This entry collects the density of states near the Fermi level and Fermi velocity of 9 crystals of space group Imm2. The values are results of PBE calculations performed with FLEUR. These calculations start from structures that had been relaxed with PBEsol. It should be understood that the mean atomic mass follows from the formula and is not a calculated result.

```json
[
  {"crystal": "NbMoN2", "DOS within 0.2 eV of the Fermi level (states/eV per atom)": 0.36, "mean Fermi velocity (×10⁵ m/s)": 4.91, "mean atomic mass (u)": 54},
  {"crystal": "VWN2", "DOS within 0.2 eV of the Fermi level (states/eV per atom)": 0.50, "mean Fermi velocity (×10⁵ m/s)": 4.03, "mean atomic mass (u)": 66},
  {"crystal": "TaWC2", "DOS within 0.2 eV of the Fermi level (states/eV per atom)": 0.57, "mean Fermi velocity (×10⁵ m/s)": 3.35, "mean atomic mass (u)": 97},
  {"crystal": "TaMoC2", "DOS within 0.2 eV of the Fermi level (states/eV per atom)": 0.59, "mean Fermi velocity (×10⁵ m/s)": 3.33, "mean atomic mass (u)": 75},
  {"crystal": "NiPtMo", "DOS within 0.2 eV of the Fermi level (states/eV per atom)": 0.67, "mean Fermi velocity (×10⁵ m/s)": 4.24, "mean atomic mass (u)": 117},
  {"crystal": "VNiPt", "DOS within 0.2 eV of the Fermi level (states/eV per atom)": 0.79, "mean Fermi velocity (×10⁵ m/s)": 3.64, "mean atomic mass (u)": 102},
  {"crystal": "TaNbC2", "DOS within 0.2 eV of the Fermi level (states/eV per atom)": 0.81, "mean Fermi velocity (×10⁵ m/s)": 3.27, "mean atomic mass (u)": 74},
  {"crystal": "FeCoNi", "DOS within 0.2 eV of the Fermi level (states/eV per atom)": 1.10, "mean Fermi velocity (×10⁵ m/s)": 2.51, "mean atomic mass (u)": 58},
  {"crystal": "CoNiCu", "DOS within 0.2 eV of the Fermi level (states/eV per atom)": 1.15, "mean Fermi velocity (×10⁵ m/s)": 2.38, "mean atomic mass (u)": 60}
]
```

Of the crystals in the table, NbMoN2 has the highest Fermi velocity, at 4.91 ×10⁵ m/s, and CoNiCu the lowest, at 2.38 ×10⁵ m/s. The density of states near the Fermi level generally decreases as the Fermi velocity increases. Where the Fermi velocity is higher, the density of states near the Fermi level is for the most part lower. Compare NiPtMo and TaWC2: the Fermi velocity is higher for NiPtMo (4.24 ×10⁵ m/s against 3.35 ×10⁵ m/s), whereas the density of states near the Fermi level of NiPtMo is higher (0.67 states/eV per atom against 0.57 states/eV per atom). This does not follow the tendency. Of the crystals listed, 3 contain molybdenum. Their mean Fermi velocity is 4.16 ×10⁵ m/s, compared with 3.20 ×10⁵ m/s for the others.